Crystals of four elements: calculated minimum direct gaps

Below are calculated values of the minimum direct gaps for 7 crystals of four elements. The method is MS2, and the program is GPAW. The geometry of each crystal was relaxed beforehand, using PBE+D3(BJ). The column with the mean atomic mass is not a computed result. It is derived from the formula.

\begin{tabular}{lrrr}
\hline
crystal & structure & mean atomic mass (u) & minimum direct gap (eV) \\
\hline
TiZnCl2O2 & Pmm2 & 36.0 & 2.610 \\
TiCdCl2O2 & Pmm2 & 43.9 & 2.590 \\
TiHgCl2O2 & Pmm2 & 58.6 & 2.154 \\
CaTiCl2O2 & Pmm2 & 31.8 & 1.960 \\
ZrHfSe2S2 & P-3m1 & 82.0 & 1.134 \\
Mo2Te2SeS & P3m1 & 93.0 & 1.059 \\
GaInSeS & P3m1 & 73.9 & 0.891 \\
\hline
\end{tabular}

The minimum direct gap is largest for TiZnCl2O2, with 2.610 eV. It is smallest for GaInSeS, with 0.891 eV. As a tendency, the mean atomic mass is lower in crystals whose minimum direct gap is larger. This does not hold for every pair. The tendency fails for TiCdCl2O2 and CaTiCl2O2. Of the two, TiCdCl2O2 has the larger minimum direct gap, with 2.590 eV against 1.960 eV. But the mean atomic mass of TiCdCl2O2 is higher: 43.9 u against 31.8 u.